Computed values of maximum zone-centre phonon frequency without LO shift, formation energy, volume per atom and band gap for crystals that contain selenium

The table lists the maximum zone-centre phonon frequency without LO shift, formation energy, volume per atom and band gap of 12 crystals that contain selenium, as calculated with PBE+D3 in SIESTA.

| crystal | max. phonon at Γ, no LO shift (cm⁻¹) | formation energy (eV/atom) | volume per atom (Å³) | band gap (eV) |
|---|---|---|---|---|
| Mg5ZnSe6 (P4/mmm) | 270 | −1.2132 | 20.4 | 0.75 |
| Zn5CdSeS5 (P3m1) | 367 | −0.8692 | 20.8 | 1.47 |
| Zn4TeSe3 (P-43m) | 217 | −0.5324 | 24.0 | 1.27 |
| MgZnSe2 (R3m) | 313 | −0.9526 | 24.8 | 1.80 |
| ZnHgSe2 (P3m1) | 228 | −0.4371 | 25.7 | 0.18 |
| Zn3Te2Se (Cmc2_1) | 225 | −0.3937 | 27.2 | 1.12 |
| Hg7Se2S5 (I-4m2) | 271 | −0.3080 | 27.3 | 0.00 |
| MgHgSe2 (P3m1) | 281 | −0.7959 | 27.6 | 0.63 |
| Sb2TeSeS (R3m) | 228 | −0.2601 | 28.1 | 0.48 |
| InAuTeSe (P3m1) | 213 | −0.0675 | 30.9 | 0.00 |
| Hg4Te3Se (P-43m) | 158 | −0.1880 | 33.8 | 0.00 |
| HgPbSe2 (P3m1) | 183 | −0.3371 | 33.9 | 0.56 |

- The mean band gap amounts to 1.10 eV among the 6 crystals that contain zinc and to 0.28 eV among the rest.
- The band gap is mostly smaller where the formation energy is higher.
- This tendency is not followed by Zn5CdSeS5 and Mg5ZnSe6. Although Zn5CdSeS5 has the higher formation energy (−0.8692 eV/atom against −1.2132 eV/atom), its band gap is larger (1.47 eV against 0.75 eV).
- The tendency is likewise not followed by Zn3Te2Se and MgHgSe2. The higher formation energy is found for Zn3Te2Se (−0.3937 eV/atom, compared with −0.7959 eV/atom for MgHgSe2), while the band gap of Zn3Te2Se, 1.12 eV, is larger than that of MgHgSe2, 0.63 eV.

The band gaps given by PBE+D3 are, as a rule, smaller than the measured values.